On the density, formation energy and mean nearest-neighbour distance of crystals that contain hafnium

This table collects calculated values of density, formation energy and mean nearest-neighbour distance for 13 crystals that contain hafnium. The calculations used PBE as implemented in GPAW 26.7.0.

| crystal | structure | density (g/cm³) | formation energy (eV/atom) | mean nearest-neighbour distance (Å) |
|---|---|---|---|---|
| Sr2HfSi2O8 | P4bm | 4.630 | -2.977 | 1.8290 |
| ZrHfTi2O8 | I-4 | 6.258 | -3.215 | 1.9079 |
| HfSi3C4 | P3m1 | 5.420 | -0.092 | 1.9359 |
| ZrHfH4 | C2/m | 8.472 | -0.533 | 2.0518 |
| HfTaV2N4 | P3m1 | 10.711 | -1.080 | 2.1388 |
| ZrHfAlN3 | P3m1 | 8.586 | -1.417 | 2.1633 |
| Hf2Nb4C5 | C2 | 9.381 | -0.797 | 2.1713 |
| HfTi3Si4 | Pmc2_1 | 5.784 | -0.762 | 2.5090 |
| HfTiSn2S8 | C2/m | 4.284 | -0.851 | 2.5108 |
| HfTi3Si4 | P2_1/m | 5.791 | -0.765 | 2.5110 |
| MgHfZnSe4 | C2/m | 5.727 | -0.980 | 2.5374 |
| ZrHf2TiSe8 | C222 | 5.976 | -1.115 | 2.6054 |
| Ba2ZrHfSe6 | P-3m1 | 5.831 | -1.616 | 2.8673 |

At 2.8673 Å, the mean nearest-neighbour distance of Ba2ZrHfSe6 is the largest in the table. At the other end stands Sr2HfSi2O8, with 1.8290 Å. Within this set, knowing the density of a crystal says little about its mean nearest-neighbour distance.